## Computed refractive index, minimum direct gap and maximum zone-centre phonon frequency without LO shift for crystals of space group Fddd that contain oxygen

We calculated the refractive index, minimum direct gap and maximum zone-centre phonon frequency without LO shift of 6 crystals of space group Fddd that contain oxygen using PBEsol as implemented in VASP, and the results are collected in the following table.

| crystal | long-wavelength refractive index | minimum direct gap (eV) | max. phonon at Γ, no LO shift (cm⁻¹) |
|---|---|---|---|
| Na2SO4 | 1.51 | 5.12 | 1101 |
| SiO2 | 1.54 | 5.60 | 1242 |
| Li2SO4 | 1.60 | 6.14 | 1119 |
| GeO2 | 1.66 | 3.31 | 1072 |
| SnO2 | 1.74 | 2.00 | 937 |
| Ag2SO4 | 1.95 | 1.37 | 1033 |

- The maximum zone-centre phonon frequency without LO shift and the minimum direct gap tend to increase together, so that crystals whose maximum zone-centre phonon frequency without LO shift is higher mostly show a larger minimum direct gap.
- Not all pairs follow the trend. For SiO2, the maximum zone-centre phonon frequency without LO shift is higher than for Li2SO4 (1242 cm⁻¹ against 1119 cm⁻¹), while the minimum direct gap of SiO2 (5.60 eV) is smaller than that of Li2SO4 (6.14 eV).
- The series SiO2 5.60 eV, GeO2 3.31 eV, SnO2 2.00 eV shows a minimum direct gap that decreases with every step down the group of the changing element.
- Of all entries, Li2SO4 shows the largest minimum direct gap, 6.14 eV, and Ag2SO4 the smallest, 1.37 eV.